# Calculated work function and mean nearest-neighbour distance for films with (110) faces

All values in the following table come from vdW-DF-C09 calculations in SIESTA and give the work function and mean nearest-neighbour distance of 9 films with (110) faces.

```json
[
  {"crystal": "CoSi2(110)", "crystal structure": "–", "film": "9 Å, Si at the surface", "work function (eV)": 4.86, "mean nearest-neighbour distance (Å)": 2.31},
  {"crystal": "V(110)", "crystal structure": "bcc", "film": "8.4 Å", "work function (eV)": 4.49, "mean nearest-neighbour distance (Å)": 2.47},
  {"crystal": "MoSi2(110)", "crystal structure": "I4/mmm", "film": "13.5 Å", "work function (eV)": 4.18, "mean nearest-neighbour distance (Å)": 2.56},
  {"crystal": "TiAl2Ag4W(110)", "crystal structure": "–", "film": "8 Å, W at the surface", "work function (eV)": 4.37, "mean nearest-neighbour distance (Å)": 2.69},
  {"crystal": "TiNbAl2Ag4(110)", "crystal structure": "–", "film": "8 Å, Nb at the surface", "work function (eV)": 4.28, "mean nearest-neighbour distance (Å)": 2.72},
  {"crystal": "Li4Cd2AgAu(110)", "crystal structure": "–", "film": "9 Å, Au at the surface", "work function (eV)": 3.37, "mean nearest-neighbour distance (Å)": 2.73},
  {"crystal": "TiAlAg2(110)", "crystal structure": "–", "film": "8 Å, Ti at the surface", "work function (eV)": 4.09, "mean nearest-neighbour distance (Å)": 2.74},
  {"crystal": "Li4Cd2AgHg(110)", "crystal structure": "–", "film": "9 Å, Hg at the surface", "work function (eV)": 3.29, "mean nearest-neighbour distance (Å)": 2.81},
  {"crystal": "LiBi(110)", "crystal structure": "P4/mmm", "film": "21.3 Å", "work function (eV)": 3.65, "mean nearest-neighbour distance (Å)": 3.12}
]
```

LiBi(110) shows the largest mean nearest-neighbour distance in this set, 3.12 Å, and CoSi2(110) the smallest, 2.31 Å. On the whole, the work function runs against the mean nearest-neighbour distance: where the mean nearest-neighbour distance is larger, the work function tends to be smaller. One exception to this is TiAl2Ag4W(110), which has a larger mean nearest-neighbour distance than MoSi2(110) (2.69 Å against 2.56 Å), yet its work function of 4.37 eV is larger than the 4.18 eV of MoSi2(110). Although the mean nearest-neighbour distance of TiNbAl2Ag4(110) (2.72 Å) is almost equal to that of Li4Cd2AgAu(110) (2.73 Å), the two crystals differ markedly in work function: 4.28 eV against 3.37 eV.